**The maximum shift of a host atom and defect formation energy of barium interstitials**

The table lists the maximum shift of a host atom and defect formation energy of 14 barium interstitials. All values were calculated with MACE-MPA-0 in MACE.

| crystal | crystal structure | defect | max. shift of a host atom (Å) | defect formation energy (eV) |
|---|---|---|---|---|
| Ba2ZnN2 | I4/mmm | Ba interstitial, cell of 26 atoms | 0.666 | 2.6 |
| Ba2ZrTiO6 | Fm-3m | Ba interstitial, cell of 31 atoms | 0.548 | 9.7 |
| BaTiO3 | P4mm | Ba interstitial, cell of 31 atoms | 1.189 | 8.1 |
| Ba2Sr7 | P-3m1 | Ba interstitial, cell of 37 atoms | 1.655 | 1.6 |
| KBa4Sb3O | I4/mcm | Ba interstitial, cell of 37 atoms | 1.552 | 1.4 |
| Ba2IrO4 | I4/mmm | Ba interstitial, cell of 36 atoms | 0.677 | 2.0 |
| BaSrNb2O6 | Fm-3m | Ba interstitial, cell of 31 atoms | 1.568 | 8.3 |
| Ba2HfTiO6 | Amm2 | Ba interstitial, cell of 31 atoms | 0.735 | 9.4 |
| Ba3P4 | Fdd2 | Ba interstitial, cell of 29 atoms | 2.116 | 3.6 |
| BaSr3 | Fm-3m | Ba interstitial, cell of 33 atoms | 1.671 | 1.7 |
| BaZr2PbO6 | Amm2 | Ba interstitial, cell of 31 atoms | 3.280 | 0.4 |
| BaLi2Si | Pmmn | Ba interstitial, cell of 33 atoms | 1.616 | 1.4 |
| Ba2ZrSnO6 | P4/mmm | Ba interstitial, cell of 31 atoms | 0.730 | 7.3 |
| Ba2TiNbO6 | P4/mmm | Ba interstitial, cell of 31 atoms | 0.489 | 11.1 |

Look at the maximum shift of a host atom and the defect formation energy side by side. Where the maximum shift of a host atom is larger, the defect formation energy is mostly lower. The Ba interstitial in BaSrNb2O6 and the Ba interstitial in Ba2IrO4 do not fit the tendency. The Ba interstitial in BaSrNb2O6 has a larger maximum shift of a host atom (1.568 Å, against 0.677 Å for the Ba interstitial in Ba2IrO4). Its defect formation energy is higher all the same (8.3 eV, against 2.0 eV). The Ba interstitial in Ba3P4 and the Ba interstitial in KBa4Sb3O give another counterexample. Here the Ba interstitial in Ba3P4 has a larger maximum shift of a host atom than the Ba interstitial in KBa4Sb3O, at 2.116 Å versus 1.552 Å. But the defect formation energy of the Ba interstitial in Ba3P4 is higher, at 3.6 eV versus 1.4 eV. The maximum shift of a host atom of the Ba interstitial in KBa4Sb3O is 1.552 Å, and that of the Ba interstitial in BaSrNb2O6 is 1.568 Å. These are close. The defect formation energy is not: 1.4 eV for the Ba interstitial in KBa4Sb3O, 8.3 eV for the Ba interstitial in BaSrNb2O6. Among the crystals that contain titanium, 4 in all, the mean maximum shift of a host atom is 0.740 Å. Among the remaining ones it is 1.553 Å.

Two conventions apply. The defects are neutral. Their energies refer to exchange of atoms with the pure elements.